Surface energy and mean nearest-neighbour distance of films with (110) faces

We calculated the surface energy and mean nearest-neighbour distance of 10 films with (110) faces. The method was PET-OMat-S+D3(BJ), and the runs were done in UPET 0.3.1.

```
crystal        crystal structure    film  surface energy (J/m²)  mean nearest-neighbour distance (Å)
Rb2ICl(110)               P4/mmm   5.8 Å                  0.219                                3.406
GaSb(110)            zinc blende   4.4 Å                  0.585                                2.631
CdS(110)             zinc blende  14.6 Å                  0.560                                2.511
GaP(110)             zinc blende   3.8 Å                  0.846                                2.309
In2Ge2O7(110)               C2/m  10.6 Å                  0.987                                1.842
TiO2(110)                   C2/m   7.1 Å                  0.822                                1.826
MgSiN2(110)                I-42d   6.5 Å                  2.510                                1.782
Sc2Si2O7(110)               C2/m  10.1 Å                  1.095                                1.716
Si2N2O(110)               Cmc2_1   4.7 Å                  2.059                                1.640
SiO2(110)                    I-4  12.3 Å                  1.696                                1.605
```

- Rb2ICl(110) has the largest mean nearest-neighbour distance here, 3.406 Å. SiO2(110) has the smallest, 1.605 Å.
- The mean nearest-neighbour distance and the surface energy tend to go opposite ways. A larger mean nearest-neighbour distance usually comes with a lower surface energy. There can be exceptions.
- Compare MgSiN2(110) with SiO2(110). The mean nearest-neighbour distance is 1.782 Å for MgSiN2(110) and 1.605 Å for SiO2(110). The surface energy is 2.510 J/m² for MgSiN2(110) and 1.696 J/m² for SiO2(110). So here the trend breaks, since the surface energy of MgSiN2(110) is higher.